### Calculated gap between filled and empty levels and defect formation energy of hydrogen interstitials

Calculations with PBEsol in Quantum ESPRESSO 7.5 give the gap between filled and empty levels and defect formation energy of the 10 hydrogen interstitials shown in the table.

```
crystal	crystal structure	defect	gap between filled and empty levels (eV)	defect formation energy (eV)
LiBO2	I-42d	H interstitial, cell of 33 atoms	1.68	3.7
InGaZnO4	R3m	H interstitial, cell of 29 atoms	0.00	0.9
ScAlN2	R-3m	H interstitial, cell of 29 atoms	0.00	1.8
Al3GaO6	Pm	H interstitial, cell of 31 atoms	0.00	2.7
BaHCl	P4/nmm	H interstitial, cell of 25 atoms	0.21	1.6
LiSi2N3	Cmc2_1	H interstitial, cell of 37 atoms	0.72	2.9
NaF	rock salt	H interstitial, cell of 33 atoms	2.17	3.0
HfSiC2	P6_3mc	H interstitial, +0.8% biaxial strain in the (0001) plane, cell of 33 atoms	0.00	0.8
Ga3AlN4	P-43m	H interstitial, cell of 33 atoms	0.00	2.9
AlHO2	Pmn2_1	H interstitial, cell of 33 atoms	1.43	3.9
```

Gap between filled and empty levels and defect formation energy tend to rise together, a larger gap between filled and empty levels mostly going with a higher defect formation energy. Although the gap between filled and empty levels of the H interstitial in BaHCl is larger than that of the H interstitial in Ga3AlN4 (0.21 eV against 0.00 eV), its defect formation energy is lower (1.6 eV against 2.9 eV). Averaged over the 3 crystals that contain gallium, the gap between filled and empty levels is 0.00 eV, compared with 0.89 eV for the rest. The energies refer to neutral defects and to the exchange of atoms with the pure elements.